For 11 crystals that contain lithium, net spin moment per atom, density of states near the Fermi level and degree of spin polarisation near the Fermi level were computed at the PBEsol level using Quantum ESPRESSO 7.5 and are summarized in the table.

```
crystal     structure  net moment per atom (μB)  DOS within 0.2 eV of the Fermi level (states/eV per atom)  degree of spin polarisation (%)
LiLaRu2O6        Imm2                      0.15                                                       0.76                             4.21
Li4ReO4          I4/m                      0.01                                                       0.18                            10.14
Li3LaMn2       P6/mmm                      1.12                                                       0.92                            36.45
Li3IrN          Pm-3m                      0.27                                                       0.83                            54.74
Li2V2Te3O3         R3                      0.39                                                       0.32                            57.25
LiMn        CsCl type                      1.82                                                       0.98                            71.62
Li3VTe4         Pm-3m                      0.52                                                       0.93                            77.67
Li2CrO2         P-3m1                      0.80                                                       0.86                            92.33
Li2VSe2         P-4m2                      0.60                                                       0.46                            95.71
Li4VO4            I-4                      0.11                                                       0.48                            99.52
LiFeO2           R-3m                      0.25                                                       0.81                           100.00
```

In most cases the density of states near the Fermi level is higher where the net spin moment per atom is larger. Compared with LiLaRu2O6, Li2V2Te3O3 has a larger net spin moment per atom (0.39 μB against 0.15 μB), while its density of states near the Fermi level is lower (0.32 states/eV per atom against 0.76 states/eV per atom). The net spin moment per atom of LiMn, 1.82 μB, is the maximum of the set. The minimum, 0.01 μB, belongs to Li4ReO4.